## Crystals of four elements: calculated Debye temperature and elastic constant C13

Below, 14 crystals of four elements are listed together with their Debye temperature and elastic constant C13, which were obtained from PET-OMat-S+D3(BJ) calculations in UPET. Unlike the other columns, the mean atomic mass follows directly from the formula.

```
crystal             elastic Debye temperature (K)  mean atomic mass (u)  C13 (GPa)
ZrTiCo2Bi2 (P-4m2)                          326.6                   112       67.1
Cd4Te2SeS (P-42m)                           162.6                   102       41.1
Zn2CdTeSe2 (P3m1)                           205.5                    88       34.4
AlInSbAs (P3m1)                             246.4                    85       27.0
AlGa2In3As6 (P3m1)                          267.4                    80       32.0
Ga4Sb2AsP (I-42m)                           296.3                    79       42.0
Ga2CdSiAs4 (I-42m)                          297.0                    72       50.1
Zn4TeSe2S (P-42m)                           265.4                    72       50.2
Al4Sb2AsP (I-42m)                           341.6                    57       50.2
Al2InAs2N (I-4m2)                           333.4                    55       70.7
B4Sb2AsP (I-42m)                            568.8                    49       69.5
YScInN3 (P3m1)                              567.8                    48       93.5
GaInCu2O4 (R-3m)                            352.9                    47      102.7
Al4SeC2S (I-4)                              600.9                    30       87.0
```

Crystals with a higher elastic constant C13 tend to have a higher Debye temperature as well. An exception is found in Cd4Te2SeS and AlInSbAs: the elastic constant C13 of Cd4Te2SeS is higher (41.1 GPa against 27.0 GPa), yet its Debye temperature is lower (162.6 K against 246.4 K). A steady fall of the elastic constant C13 is found down the group in the series B4Sb2AsP 69.5 GPa, Al4Sb2AsP 50.2 GPa, Ga4Sb2AsP 42.0 GPa. Of all entries, GaInCu2O4 has the highest elastic constant C13, at 102.7 GPa, while AlInSbAs has the lowest, at 27.0 GPa. The elastic constant C13 of Al2InAs2N, 70.7 GPa, is close to that of B4Sb2AsP, 69.5 GPa. The Debye temperature, however, is 333.4 K for Al2InAs2N and 568.8 K for B4Sb2AsP.